We calculated the mean nearest-neighbour distance, work function and surface energy of 12 films with (001) faces with PBEsol, using GPAW 26.7.0. The results are collected in the table.

| crystal | crystal structure | film | mean nearest-neighbour distance (Å) | work function (eV) | surface energy (J/m²) |
|---|---|---|---|---|---|
| InBi(001) | P4/nmm | 19.6 Å | 3.0683 | 4.366 | 0.296 |
| ZnCu2(001) | Cmcm | 9.2 Å | 2.5190 | 4.552 | 1.600 |
| Ni2Cu3(001) | Immm | 6.2 Å | 2.4431 | 4.834 | 2.041 |
| YP(001) | rock salt | 16.8 Å | 2.7722 | 4.192 | 0.848 |
| Mo2C(001) | Pbcn | 5.2 Å | 2.0545 | 3.756 | 3.550 |
| TiSi2(001) | Cmcm | 7.1 Å | 2.4570 | 4.491 | 1.857 |
| TiC(001) | rock salt | 17.2 Å | 2.1191 | 4.574 | 1.876 |
| Cu(001) | fcc | 3.6 Å | 2.4677 | 4.851 | 1.785 |
| PdSeS(001) | P2_1/c | 8.7 Å | 2.2732 | 4.825 | 0.605 |
| SrSi2(001) | P4_132 | 4.9 Å | 2.6070 | 3.386 | 0.918 |
| MgZn2(001) | C2/c | 12.1 Å | 2.7201 | 3.772 | 0.582 |
| Hf2TaC3(001) | Immm | 14.5 Å | 2.2172 | 3.384 | 3.652 |

Crystals with a larger mean nearest-neighbour distance mostly have a lower surface energy. The tendency does not hold for ZnCu2(001) and PdSeS(001). With 2.5190 Å against 2.2732 Å, ZnCu2(001) has the larger mean nearest-neighbour distance, but with 1.600 J/m² against 0.605 J/m², its surface energy is higher. The mean surface energy is 3.026 J/m² for the 3 crystals that contain carbon and 1.170 J/m² for all others. The surface energy ranges from 0.296 J/m² for InBi(001) to 3.652 J/m² for Hf2TaC3(001).